# Computed formation energy and band gap on the k-point mesh of crystals that contain manganese

For 11 crystals that contain manganese, formation energy and band gap on the k-point mesh were calculated with PBE+U in VASP and are tabulated below. Zero stands for any gap under 0.1 eV. Mean atomic masses are taken from the formulas rather than computed.

```json
[
  {"crystal": "ErMnO3", "structure": "P6_3cm", "mean atomic mass (u)": 54.04, "formation energy (eV/atom)": -3.09, "gap on the k-point mesh (eV)": 1.25},
  {"crystal": "BaLaMnO4", "structure": "Aem2", "mean atomic mass (u)": 56.45, "formation energy (eV/atom)": -2.99, "gap on the k-point mesh (eV)": 0.00},
  {"crystal": "Sm2MnCoO6", "structure": "P2_1/c", "mean atomic mass (u)": 51.06, "formation energy (eV/atom)": -2.83, "gap on the k-point mesh (eV)": 1.30},
  {"crystal": "Ba3MnSb2O9", "structure": "C2/c", "mean atomic mass (u)": 56.96, "formation energy (eV/atom)": -2.58, "gap on the k-point mesh (eV)": 1.74},
  {"crystal": "Li2ZrMn3O8", "structure": "Cc", "mean atomic mass (u)": 28.42, "formation energy (eV/atom)": -2.48, "gap on the k-point mesh (eV)": 1.22},
  {"crystal": "BaGdMn4O7", "structure": "Cmc2_1", "mean atomic mass (u)": 48.18, "formation energy (eV/atom)": -2.46, "gap on the k-point mesh (eV)": 0.00},
  {"crystal": "BaMn3O4", "structure": "R-3c", "mean atomic mass (u)": 45.77, "formation energy (eV/atom)": -1.93, "gap on the k-point mesh (eV)": 0.43},
  {"crystal": "Na2Mn3RuO8", "structure": "P6_3mc", "mean atomic mass (u)": 31.42, "formation energy (eV/atom)": -1.77, "gap on the k-point mesh (eV)": 0.00},
  {"crystal": "MnS2O6", "structure": "P2_1/c", "mean atomic mass (u)": 23.89, "formation energy (eV/atom)": -1.68, "gap on the k-point mesh (eV)": 0.58},
  {"crystal": "MnFe2O3", "structure": "Cmmm", "mean atomic mass (u)": 35.77, "formation energy (eV/atom)": -1.63, "gap on the k-point mesh (eV)": 0.66},
  {"crystal": "Rb2Mn2NiO4", "structure": "C2/c", "mean atomic mass (u)": 44.83, "formation energy (eV/atom)": -1.59, "gap on the k-point mesh (eV)": 1.26}
]
```

Mean atomic mass and formation energy tend to move in opposite directions across the table. Rb2Mn2NiO4 and Li2ZrMn3O8 run against this trend. The mean atomic mass of Rb2Mn2NiO4 is higher (44.83 u against 28.42 u), but its formation energy is higher (-1.59 eV/atom against -2.48 eV/atom). The formation energy is highest for Rb2Mn2NiO4, at -1.59 eV/atom, and lowest for ErMnO3, at -3.09 eV/atom.